## Results for crystals of space group P4/mmm: elastic constant C44 and bulk modulus

Calculated quantities: elastic constant C44 and bulk modulus. Set: 10 crystals of space group P4/mmm. Method: r2SCAN. Program: unnamed code.

| crystal | C44 (GPa) | bulk modulus (GPa) |
|---|---|---|
| Sn2SeS | 19.6 | 55 |
| Sc2AlCo | 82.5 | 85 |
| TiAl2Ag | 82.4 | 119 |
| Ba2GaSbO6 | 112.0 | 147 |
| Ba2NbAlO6 | 129.2 | 170 |
| Sc3GaN4 | 171.4 | 213 |
| AgRu3 | 123.7 | 231 |
| TaAlPt2 | 132.7 | 233 |
| TaNbV2C4 | 187.9 | 315 |
| Ta3NbC4 | 183.8 | 333 |

The largest value of elastic constant C44 is found for TaNbV2C4, the smallest for Sn2SeS. The two values are 187.9 GPa and 19.6 GPa. In general, where the elastic constant C44 is higher, the bulk modulus is higher too. Compare Sc2AlCo (elastic constant C44 82.5 GPa, bulk modulus 85 GPa) with TiAl2Ag (elastic constant C44 82.4 GPa, bulk modulus 119 GPa). Here the crystal with the higher elastic constant C44 has the lower bulk modulus. For the subset of 3 crystals that contain tantalum, the average elastic constant C44 is 168.1 GPa. The complementary subset averages 103.0 GPa.